**Table of density of states near the Fermi level, net spin moment per atom and surface energy for films with (101) faces**

The table below collects the density of states near the Fermi level, net spin moment per atom and surface energy for 6 films with (101) faces. Every value comes from a PBEsol calculation carried out in Quantum ESPRESSO.

| crystal | crystal structure | film | DOS within 0.2 eV of the Fermi level (states/eV per atom) | net moment per atom (μB) | surface energy (J/m²) |
|---|---|---|---|---|---|
| Fe2B(101) | I4/mcm | 4.8 Å | 0.83 | 1.41 | 3.1 |
| SrCo2As2(101) | I4/mmm | 3.7 Å | 0.92 | 0.38 | 1.1 |
| BaCo2As2(101) | I4/mmm | 3.7 Å | 1.05 | 0.36 | 1.1 |
| BaCr2As2(101) | I4/mmm | 11.5 Å | 0.72 | 1.04 | 1.1 |
| KFe2As2(101) | I4/mmm | 3.6 Å | 0.64 | 0.87 | 1.0 |
| BaFe2As2(101) | I4/mmm | 7.5 Å | 0.85 | 0.66 | 1.0 |

A larger net spin moment per atom mostly goes together with a lower density of states near the Fermi level in this set, with some exceptions. An example that runs the other way is Fe2B(101), whose net spin moment per atom of 1.41 μB is larger than the 0.87 μB of KFe2As2(101), while its density of states near the Fermi level, 0.83 states/eV per atom, is higher than the 0.64 states/eV per atom found for KFe2As2(101). The density of states near the Fermi level ranges from 0.64 states/eV per atom for KFe2As2(101) up to 1.05 states/eV per atom for BaCo2As2(101).